**Current results on minimum direct gap and density for crystals that contain sulfur**

In this round I calculated minimum direct gap and density for 9 crystals that contain sulfur using VASP 6.6.1 with PBE, and I list the values here. The mean atomic mass column is taken from the formulas and not from any of the runs.

| crystal | structure | minimum direct gap (eV) | mean atomic mass (u) | density (g/cm³) |
|---|---|---|---|---|
| Mg4Se3S | R3m | 2.6 | 45.8 | 2.936 |
| ScGa2InS6 | P-3m1 | 0.3 | 49.2 | 3.804 |
| NaInS2 | R-3m | 2.0 | 50.5 | 3.885 |
| Zn3SeS2 | Cm | 1.6 | 56.5 | 4.406 |
| Y2CdS4 | I-42d | 1.8 | 59.8 | 4.021 |
| MgCdSeS | Cm | 1.7 | 61.9 | 3.896 |
| Sn2SeS3 | Ima2 | 0.8 | 68.8 | 4.509 |
| SnPb4S5 | I4/mmm | 0.2 | 110.8 | 6.886 |
| Pb3Se2S | Immm | 0.4 | 135.3 | 7.728 |

The density ranges from 2.936 g/cm³ for Mg4Se3S to 7.728 g/cm³ for Pb3Se2S. As far as I can see, the density tends to follow the mean atomic mass: where the mean atomic mass is higher, the density is usually higher too. The trend does not hold for MgCdSeS and Zn3SeS2. Although the mean atomic mass of MgCdSeS is higher (61.9 u compared with 56.5 u), its density of 3.896 g/cm³ is lower than the 4.406 g/cm³ of Zn3SeS2. Although the atoms of MgCdSeS are heavier on average than those of Zn3SeS2, MgCdSeS has the lower density. This is because its volume per atom is 26.40 Å³, against 21.31 Å³ for Zn3SeS2, and density is mean atomic mass over volume per atom.